**A comparison of volume per atom, density and formation energy among crystals that contain zirconium**

For 8 crystals that contain zirconium, the volume per atom, density and formation energy were calculated with MACE-MPA-0 using MACE 0.3.16, and the results are collected in the following table.

```json
[
  {"crystal": "Zr2HfTiO8 (P-1)", "volume per atom (Å³)": 12.5, "density (g/cm³)": 5.9, "formation energy (eV/atom)": -3.4421},
  {"crystal": "ZrHfTi6Si8 (Cmmm)", "volume per atom (Å³)": 15.3, "density (g/cm³)": 5.3, "formation energy (eV/atom)": -0.5181},
  {"crystal": "Zr2AlC (P6_3/mmc)", "volume per atom (Å³)": 17.3, "density (g/cm³)": 5.3, "formation energy (eV/atom)": -0.6943},
  {"crystal": "CaZrS3 (Pnma)", "volume per atom (Å³)": 22.2, "density (g/cm³)": 3.4, "formation energy (eV/atom)": -1.7305},
  {"crystal": "ZrTiSe4 (Cmmm)", "volume per atom (Å³)": 25.3, "density (g/cm³)": 5.0, "formation energy (eV/atom)": -1.0670},
  {"crystal": "BaSrZr2O6 (I-42m)", "volume per atom (Å³)": 14.9, "density (g/cm³)": 5.6, "formation energy (eV/atom)": -3.3813},
  {"crystal": "ZrHfTi2S8 (Pmm2)", "volume per atom (Å³)": 22.3, "density (g/cm³)": 3.9, "formation energy (eV/atom)": -1.2693},
  {"crystal": "ZrHfSi2O8 (Pmmm)", "volume per atom (Å³)": 10.7, "density (g/cm³)": 5.9, "formation energy (eV/atom)": -2.9073}
]
```

On the whole, the density runs against the volume per atom, with crystals of larger volume per atom mostly showing a lower density. The trend does not hold for every pair. For ZrTiSe4 the volume per atom is 25.3 Å³, larger than the 22.2 Å³ of CaZrS3, but the density of ZrTiSe4 is 5.0 g/cm³, which is higher than the 3.4 g/cm³ found for CaZrS3. Although the atoms of ZrTiSe4 take up more room than those of CaZrS3, ZrTiSe4 is the denser of the two. This is because its mean atomic mass is higher, 75.83 u compared with 45.50 u, and density is mean atomic mass divided by volume per atom. Averaged over the 3 crystals that contain oxygen, the density is 5.8 g/cm³, compared with 4.6 g/cm³ for the others.